PW91 calculations in GPAW 26.7.0 supply the density of states near the Fermi level, volume per atom and density for the 6 crystals that contain phosphorus of this table. No calculation is needed for the mean atomic mass, which the formula fixes.

```
crystal            DOS within 0.2 eV of the Fermi level (states/eV per atom)  mean atomic mass (u)  volume per atom (Å³)  density (g/cm³)
GaP (rock salt)                                                         0.56                  50.3                17.357              4.8
GaAuAsP (P3m1)                                                          0.55                  93.1                22.889              6.8
GaP (WC type)                                                           0.37                  50.3                18.136              4.6
SnP (rock salt)                                                         0.33                  74.8                21.810              5.7
YScP2 (P4/mmm)                                                          0.11                  49.0                20.843              3.9
Li2AgP (P6_3/mmc)                                                       0.07                  38.2                15.843              4.0
```

The density of states near the Fermi level and the mean atomic mass mostly rise together across the table. GaP (rock salt) runs against this: its density of states near the Fermi level is higher than that of SnP (0.56 states/eV per atom against 0.33 states/eV per atom), yet its mean atomic mass is lower (50.3 u against 74.8 u). A near match in density of states near the Fermi level (0.56 states/eV per atom for GaP (rock salt), 0.55 states/eV per atom for GaAuAsP) comes with a clear gap in mean atomic mass (50.3 u against 93.1 u).